The table below lists the calculated bulk modulus and elastic constant C11 of 16 crystals that contain carbon, obtained with PBEsol in GPAW 26.7.0.

| crystal | structure | bulk modulus (GPa) | C11 (GPa) |
|---|---|---|---|
| Na2Zn2SeC | P4mm | 29.0 | 104 |
| TaSi3C4 | P3m1 | 216.1 | 433 |
| Nb3VC4 | Pm-3m | 317.9 | 722 |
| Si2SnC3 | I-4m2 | 191.1 | 413 |
| Ga2CS | R3m | 97.4 | 219 |
| Si5C3 | P-43m | 165.4 | 278 |
| Si2PbC3 | I-4m2 | 176.8 | 381 |
| Sc3GaC | Pm-3m | 108.3 | 249 |
| GeCO4 | F-43m | 161.1 | 180 |
| MoSi3C4 | P3m1 | 226.6 | 445 |
| Sc3TlC | Pm-3m | 106.5 | 235 |
| Al4SeCN2 | I-42m | 143.8 | 229 |
| Zr3TaC4 | Pm-3m | 263.4 | 562 |
| VInC2 | R3m | 148.3 | 232 |
| ScTaC2 | R-3m | 246.4 | 498 |
| ZrNbCN | P4/mmm | 285.7 | 496 |

Bulk modulus and elastic constant C11 tend to move together here, a higher bulk modulus mostly coming with a higher elastic constant C11. GeCO4 runs against this trend. Its bulk modulus is higher than that of Sc3TlC (161.1 GPa against 106.5 GPa), yet its elastic constant C11 is lower (180 GPa against 235 GPa). Another exception appears with VInC2 and Sc3GaC: VInC2 has the higher bulk modulus (148.3 GPa against 108.3 GPa), yet its elastic constant C11 is lower than that of Sc3GaC (232 GPa against 249 GPa). Of all entries, Nb3VC4 shows the highest bulk modulus (317.9 GPa), while Na2Zn2SeC shows the lowest (29.0 GPa). Averaged over the 3 crystals that contain tantalum, the bulk modulus comes to 242.0 GPa, compared with 166.0 GPa for the rest.